Table of volume per atom and density for crystals of space group R3m

The volume per atom and density given here for 13 crystals of space group R3m are results of PET-OMat-S calculations carried out with UPET 0.3.1. Values of the mean atomic mass derive from the formula rather than from the calculations.

```
crystal      volume per atom (Å³)  density (g/cm³)  mean atomic mass (u)
Al5NiPt                    14.947              6.2                 55.53
LuScO3                     13.240              6.7                 53.58
Y2Sc4InN7                  12.631              5.4                 40.75
Al3GaBAs5                  21.722              4.1                 53.61
Zn2Sn2C3                   14.853              6.5                 57.74
Hf3TiW8                    18.170             15.6                171.17
LiScS2                     23.381              2.1                 29.00
Ga6BSb4As3                 25.627              5.3                 81.50
Si2Ge3C3                   14.002              4.6                 38.76
Cd5Hg3Se4S4                28.297              5.9                100.50
FeCo3Ni                    10.996              8.8                 58.27
Ag4Bi4Se7S                 24.918              7.7                115.77
KNbO3                      13.702              4.4                 36.00
```

Crystals with a higher density tend to have a higher mean atomic mass as well. LuScO3 does not follow this tendency. Compared with Ga6BSb4As3, it has the higher density (6.7 g/cm³ against 5.3 g/cm³), but the lower mean atomic mass (53.58 u against 81.50 u). Ga6BSb4As3 is less dense than LuScO3 even though its atoms are heavier. This is explained by the volume per atom, which is 25.627 Å³ for Ga6BSb4As3 and 13.240 Å³ for LuScO3. The highest density in the table is found for Hf3TiW8 (15.6 g/cm³), the lowest for LiScS2 (2.1 g/cm³).